I calculated the density of states near the Fermi level and mean nearest-neighbour distance of 11 crystals that contain nitrogen with PBEsol in SIESTA, and the table below lists the results.

```
crystal,structure,DOS within 0.2 eV of the Fermi level (states/eV per atom),mean nearest-neighbour distance (Å)
Ca2N,R-3m,0.28,2.40
YSc2N3,P-3m1,0.03,2.29
Zr2HfCN2,Immm,0.27,2.27
ZrHf3N4,Cmmm,0.29,2.24
MgHf3N4,Pm-3m,0.15,2.24
Zr3MoN4,P-6m2,0.55,2.22
V2GaN,P6_3/mmc,0.75,2.16
Ti4CN,I-4m2,0.52,2.06
TiMoN,I4_1md,0.74,2.05
TiN,P6_3/mmc,0.48,2.01
TiAlN2,P-4m2,0.54,1.93
```

As a rough rule, a higher density of states near the Fermi level comes with a smaller mean nearest-neighbour distance in these crystals. One exception is Zr3MoN4: its density of states near the Fermi level is higher than that of TiN (0.55 states/eV per atom against 0.48 states/eV per atom), yet its mean nearest-neighbour distance is larger (2.22 Å against 2.01 Å). There is one more case of this kind. Although the density of states near the Fermi level of V2GaN (0.75 states/eV per atom) is higher than that of TiAlN2 (0.54 states/eV per atom), the mean nearest-neighbour distance of V2GaN is larger, 2.16 Å compared with 1.93 Å for TiAlN2.